This brief covers 17 crystals that contain gold. Their density and formation energy were calculated with PBE, run in SIESTA. Mean atomic masses are taken from the formulae, not from the calculations.

| crystal | density (g/cm³) | mean atomic mass (u) | formation energy (eV/atom) |
|---|---|---|---|
| AuBi4 (P4/nbm) | 11.09 | 206.6 | 0.069 |
| Ag2Au2Pt (P2/c) | 15.50 | 161.0 | -0.031 |
| NaAu3 (Fm-3m) | 13.59 | 153.5 | -0.134 |
| InAuPd (half-Heusler) | 10.70 | 139.4 | -0.079 |
| Ag3Au (Cu3Au type) | 12.19 | 130.1 | -0.041 |
| Ni3Au3Sn2 (P-6m2) | 12.44 | 125.6 | 0.066 |
| Ti2AuPt (P4/mmm) | 12.45 | 121.9 | -0.625 |
| In3Au5S4 (C2/m) | 7.75 | 121.5 | -0.020 |
| Mg2ZnAu3 (R-3m) | 10.39 | 117.5 | -0.364 |
| InAg9AuSn (P4mm) | 10.25 | 116.8 | -0.023 |
| Cu2AgAuSn4 (P3m1) | 8.68 | 113.3 | 0.012 |
| AlAgAu (R3m) | 10.52 | 110.6 | -0.140 |
| GaAuSe2 (P3m1) | 6.43 | 106.2 | -0.145 |
| Hf3Ti3Al2Au (Amm2) | 8.98 | 103.3 | -0.264 |
| Ca3Au (Pnma) | 4.04 | 79.3 | -0.480 |
| AlAuO2 (P6_3/mmc) | 9.18 | 64.0 | -1.867 |
| AlAuO2 (P3m1) | 7.93 | 64.0 | -1.322 |

Ag2Au2Pt has the highest density (15.50 g/cm³), while Ca3Au has the lowest density (4.04 g/cm³). As a tendency, a higher density goes with a higher mean atomic mass. For AlAgAu and In3Au5S4 the order is different: AlAgAu has the higher density (10.52 g/cm³ versus 7.75 g/cm³), while its mean atomic mass (110.6 u) is lower than that of In3Au5S4 (121.5 u). Volume per atom explains it: 26.0 Å³ for In3Au5S4 against 17.5 Å³ for AlAgAu. As density is mean atomic mass divided by that volume, this outweighs the heavier atoms of In3Au5S4.